### Computed Young's modulus and Debye temperature across crystals that contain indium

This section collects Young's modulus and Debye temperature for 16 crystals that contain indium. The values are results of r2SCAN+rVV10 calculations carried out with the unnamed plane-wave code.

```
crystal        structure  Young's modulus (GPa)  elastic Debye temperature (K)
InAgSe2            I-42d                   34.0                         162.60
In2CuAgSe4           I-4                   46.7                         195.33
AlInBiAs             R3m                   66.3                         223.24
InCuSe2            I-42d                   61.4                         230.12
In2SbP              P3m1                   65.0                         232.30
Al3In3Bi3AsP2         Cm                   69.2                         235.02
GaInCu2Se4         I-42m                   71.4                         255.22
In6SbAs2P3          P31m                   75.4                         258.28
In3As2P             P3m1                   78.5                         263.29
GaInAs2              R3m                   90.2                         287.07
GaInAs2             Amm2                   92.0                         289.86
InNi           CsCl type                  128.9                         302.34
In2O3                R-3                  170.7                         431.69
ScAlIn2O6          P-6m2                  202.2                         541.30
Al2Ga3InN6          P31m                  271.4                         644.63
Sc3InN4             Pmmm                  353.3                         749.09
```

The Young's modulus ranges from 34.0 GPa for InAgSe2 to 353.3 GPa for Sc3InN4. There is a general tendency for the Debye temperature to be higher in crystals whose Young's modulus is higher. An exception is found in AlInBiAs and InCuSe2. The Young's modulus is 66.3 GPa for AlInBiAs and 61.4 GPa for InCuSe2, so AlInBiAs has the higher Young's modulus, while its Debye temperature, 223.24 K, is lower than that of InCuSe2, 230.12 K. Crystals that contain selenium, of which there are 4, show a mean Young's modulus of 53.4 GPa, while the other crystals average 138.6 GPa.